### Results for crystals of space group P-4m2 that contain palladium: density of states near the Fermi level and lattice parameter c

The table below holds the density of states near the Fermi level and lattice parameter c of 9 crystals of space group P-4m2 that contain palladium. All values were calculated with PBE in Quantum ESPRESSO 7.5.

```json
[
  {"crystal": "Mn2Ni3Pd3", "DOS within 0.2 eV of the Fermi level (states/eV per atom)": 0.864, "c (Å)": 7.5682},
  {"crystal": "FeNi3PdPt3", "DOS within 0.2 eV of the Fermi level (states/eV per atom)": 0.951, "c (Å)": 7.5362},
  {"crystal": "MnCoNi3Pd3", "DOS within 0.2 eV of the Fermi level (states/eV per atom)": 1.072, "c (Å)": 7.5296},
  {"crystal": "Fe2Co3Pd3", "DOS within 0.2 eV of the Fermi level (states/eV per atom)": 0.772, "c (Å)": 7.3987},
  {"crystal": "NiPd2MoGe2", "DOS within 0.2 eV of the Fermi level (states/eV per atom)": 1.026, "c (Å)": 6.8198},
  {"crystal": "NiPd2RuGe2", "DOS within 0.2 eV of the Fermi level (states/eV per atom)": 0.788, "c (Å)": 6.4746},
  {"crystal": "NiPd2PtGe2", "DOS within 0.2 eV of the Fermi level (states/eV per atom)": 0.178, "c (Å)": 6.4427},
  {"crystal": "NiPd2IrGe2", "DOS within 0.2 eV of the Fermi level (states/eV per atom)": 0.383, "c (Å)": 6.4285},
  {"crystal": "Co2PdPtSi2", "DOS within 0.2 eV of the Fermi level (states/eV per atom)": 0.504, "c (Å)": 5.4539}
]
```

Of the crystals listed, Mn2Ni3Pd3 has the largest lattice parameter c, at 7.5682 Å, and Co2PdPtSi2 the smallest lattice parameter c, at 5.4539 Å. A larger lattice parameter c mostly goes with a higher density of states near the Fermi level. A counterexample is Mn2Ni3Pd3, whose lattice parameter c of 7.5682 Å is larger than the 7.5296 Å of MnCoNi3Pd3, while its density of states near the Fermi level, 0.864 states/eV per atom, is lower than the 1.072 states/eV per atom found for MnCoNi3Pd3. The lattice parameter c hardly separates NiPd2RuGe2 from NiPd2IrGe2, at 6.4746 Å and 6.4285 Å, while the density of states near the Fermi level does, at 0.788 states/eV per atom and 0.383 states/eV per atom.